Calculated mean nearest-neighbour distance and in-plane Young's modulus of single layers

The following table contains the mean nearest-neighbour distance and in-plane Young's modulus of 12 single layers. These values were obtained by calculation with SevenNet-l3i5, run in SevenNet 0.13.0.

```
crystal   mean nearest-neighbour distance (Å)  in-plane Young's modulus (N/m)
HfO2                                     2.11                             142
SnPb5O6                                  2.29                              19
Sr5SnO6                                  2.31                              25
VCrCl6                                   2.36                              27
PtS2                                     2.40                              58
Ba5SnO6                                  2.41                              20
GaSe                                     2.49                              47
PtSe2                                    2.53                              45
HfS2                                     2.55                              68
Hf3SnS8                                  2.56                              59
TiSe2                                    2.57                              49
GaIn5Se6                                 2.63                              41
```

Across these crystals, the in-plane Young's modulus varied without any evident pattern with respect to the mean nearest-neighbour distance. Splitting the table gave a mean in-plane Young's modulus of 90 N/m for the 3 crystals that contain hafnium and of 37 N/m for the others.